Here 17 sheets that contain chlorine are compared by their mean nearest-neighbour distance, energy above the bulk and minimum direct gap, each value calculated with PBE+D3(BJ) as implemented in the unnamed code.

| crystal | form | mean nearest-neighbour distance (Å) | energy above the bulk (J/m²) | minimum direct gap (eV) |
|---|---|---|---|---|
| LuTlAsCl | single layer | 2.82 | 0.26 | 2.4 |
| LiBiBr2Cl2 | 5 layers | 2.68 | 0.24 | 2.9 |
| CdCl2 | 4 layers | 2.65 | 0.20 | 3.6 |
| LuYCl6 | 4 layers | 2.60 | 0.17 | 4.8 |
| MgCdCl4 | 2 layers | 2.54 | 0.20 | 4.1 |
| TiAsCl | single layer | 2.51 | 0.43 | 0.9 |
| MgCl2 | 4 layers | 2.51 | 0.20 | 5.7 |
| Re3Se4Cl | single layer | 2.48 | 0.44 | 1.3 |
| NaNbCl6 | single layer | 2.42 | 0.22 | 2.3 |
| GaTeCl | 3 layers | 2.35 | 0.27 | 2.2 |
| AlCl3 | 2 layers | 2.33 | 0.19 | 5.4 |
| PdPtCl4 | single layer | 2.31 | 0.37 | 1.3 |
| Cu2WP2Cl2 | single layer | 2.27 | 0.39 | 0.8 |
| Zr2TiSnN4Cl4 | 3 layers | 2.20 | 0.25 | 1.3 |
| Ti2BrN2Cl | 2 layers | 2.17 | 0.30 | 0.2 |
| Ti4BrN4Cl3 | 2 layers | 2.16 | 0.28 | 0.4 |
| Zn2NCl | single layer | 2.05 | 0.34 | 0.5 |

As a rule, though not without exceptions, a higher energy above the bulk goes with a smaller minimum direct gap in this table. Compare Re3Se4Cl with Ti2BrN2Cl. With 0.44 J/m² against 0.30 J/m², Re3Se4Cl has the higher energy above the bulk, and still its minimum direct gap is larger: 1.3 eV against 0.2 eV.